Calculations with PBE in VASP gave the formation energy and net spin moment per atom of the 12 crystals of space group P4/mmm that contain cobalt listed here. The mean atomic mass required no calculation. It was determined from the formula of each crystal.

| crystal | formation energy (eV/atom) | net moment per atom (μB) | mean atomic mass (u) |
|---|---|---|---|
| TiAl2Co | -0.49 | 0.022 | 40 |
| Gd2Al4Ga4Co | -0.43 | 1.250 | 69 |
| TaAl4Co15 | -0.20 | 0.866 | 59 |
| Y5Co15C4 | -0.12 | 0.153 | 57 |
| Fe7CoN2 | -0.03 | 1.879 | 48 |
| CoNi6Pt | -0.03 | 0.746 | 76 |
| Fe3Co2Ni | -0.01 | 2.088 | 57 |
| Mn3Fe7Co4 | 0.01 | 2.043 | 57 |
| Fe4CoNi2Cu | 0.02 | 1.652 | 58 |
| MnFe2Co | 0.04 | 1.926 | 56 |
| Co3NiCu4 | 0.14 | 0.665 | 61 |
| Co2Cu2N | 0.37 | 0.574 | 52 |

The largest net spin moment per atom was found for Fe3Co2Ni, at 2.088 μB. The smallest net spin moment per atom belonged to TiAl2Co, at 0.022 μB. No clear relation between formation energy and net spin moment per atom was seen in this table. Averaged over the 5 crystals that contain iron, the net spin moment per atom was 1.918 μB. For the remaining crystals the mean was 0.611 μB.